**A table of longitudinal speed of sound and mean nearest-neighbour distance for crystals that contain niobium**

This table brings together 12 crystals that contain niobium and their longitudinal speed of sound and mean nearest-neighbour distance. The numbers come from MACE-MPA-0 calculations run in MACE 0.3.16. The mean atomic mass is not a result of the calculations. It follows directly from the formula.

```
crystal,mean atomic mass (u),longitudinal speed of sound (km/s),mean nearest-neighbour distance (Å)
ZrNb (Cmmm),92,4.344,2.9704
BaNbO3 (cubic perovskite),56,6.240,2.2474
Zr2Hf4NbN7 (C2/m),78,6.297,2.2299
Hf4TaNb2VN8 (Fmm2),78,6.413,2.2105
SrNbO3 (cubic perovskite),46,6.992,2.2083
NaLi3Nb4N8 (R-3m),33,7.057,2.1791
Nb2CuSi2 (Immm),61,7.100,2.4481
Hf3Nb5N8 (Fmm2),70,7.261,2.2250
NbAlO4 (Pbcn),31,8.236,1.9050
Ti2NbAl9 (C2/m),36,8.280,2.6649
TiNbN2 (Pmm2),42,8.788,2.1808
Ti2Nb2C3N (I4/mmm),41,9.142,2.1808
```

Looking down the longitudinal speed of sound column, the largest value belongs to Ti2Nb2C3N (9.142 km/s) and the smallest to ZrNb (4.344 km/s). If you sort the crystals by mean atomic mass, the longitudinal speed of sound generally falls as you go, if not at every single step. Not every crystal fits, though. Hf3Nb5N8 has a higher mean atomic mass than SrNbO3 (70 u against 46 u), yet a higher longitudinal speed of sound (7.261 km/s against 6.992 km/s).